**Calculated Debye temperature, density and shear modulus of crystals that contain palladium**

The following table holds calculated Debye temperature, density and shear modulus for 15 crystals that contain palladium. We run all calculations with MACE-MPA-0 in MACE 0.3.16.

| crystal | structure | elastic Debye temperature (K) | density (g/cm³) | shear modulus (GPa) |
|---|---|---|---|---|
| Fe2Ni4PdPt | Pmm2 | 416 | 10.78 | 90.7 |
| FeNiPdPt | P2/m | 356 | 12.45 | 82.0 |
| Th2Pd | I4/mcm | 165 | 11.91 | 25.8 |
| CoNi3Pd4 | R3m | 371 | 10.24 | 71.6 |
| PdIr3SiGe | Pmma | 291 | 14.95 | 66.6 |
| NiPd2PtGe4 | Pm | 281 | 9.90 | 44.2 |
| PdSe2 | Pa-3 | 227 | 7.17 | 25.0 |
| CoPdSn4 | P4/mmm | 222 | 8.13 | 27.9 |
| MnFeNi3Pd3 | P2/m | 395 | 9.49 | 75.1 |
| Al3PdPt3Ge | P1 | 280 | 11.80 | 49.8 |
| Cu2AuPdSn2 | I4mm | 196 | 10.23 | 23.9 |
| Co2NiPdGe4 | Pm | 363 | 8.46 | 58.6 |
| Pd3PtSi4 | Pm | 362 | 8.76 | 62.2 |
| Pd4SeS7 | R3 | 219 | 5.67 | 16.4 |
| Y3Zn2Pd | P4/mmm | 267 | 6.19 | 31.9 |

At the top of the range for shear modulus stands Fe2Ni4PdPt with 90.7 GPa. At the bottom stands Pd4SeS7 with 16.4 GPa. In most cases, a higher shear modulus goes together with a higher Debye temperature.

Compare FeNiPdPt with CoNi3Pd4: FeNiPdPt has the higher shear modulus, 82.0 GPa against 71.6 GPa, while its Debye temperature of 356 K is lower than the 371 K of CoNi3Pd4. A mean shear modulus of 82.6 GPa holds for the 3 crystals that contain iron, against 42.0 GPa for the remaining ones.